Mean nearest-neighbour distance and formation energy in a set of crystals of four elements

Listed here are 13 crystals of four elements with their mean nearest-neighbour distance and formation energy, calculated at the PBE level using VASP. The mean atomic mass follows directly from the formula and does not depend on the calculations.

```
crystal,mean nearest-neighbour distance (Å),mean atomic mass (u),formation energy (eV/atom)
Cs4HI2F (Cmmm),3.236,101,-1.464
Ta2WSi4Ge (Pmm2),2.635,91,0.047
SrTi2SnSe6 (P4/mmm),2.708,78,-0.888
TaNb2P2C (Cm),2.352,73,-0.607
Ba2BiSbO6 (Fm-3m),2.260,70,-2.027
Al4Ni2PtRu (R-3m),2.540,65,-0.737
Sr2CdReO6 (Fm-3m),2.160,57,-2.000
ScGeSbS4 (Cmme),2.648,53,-0.707
GeSnS2O2 (Cmmm),2.150,48,-0.705
Y3Sc3InN7 (R3m),2.342,44,-1.477
CaCuSO (Cmcm),2.189,38,-1.358
KAgH2O2 (Pm),1.483,30,-0.886
Sc3MnBC3 (Cm),1.894,30,-0.467
```

Where one crystal has a larger mean nearest-neighbour distance than another, its mean atomic mass is in most cases higher too. ScGeSbS4 does not fit this tendency: its mean nearest-neighbour distance is larger than that of TaNb2P2C (2.648 Å against 2.352 Å), yet its mean atomic mass is lower (53 u against 73 u).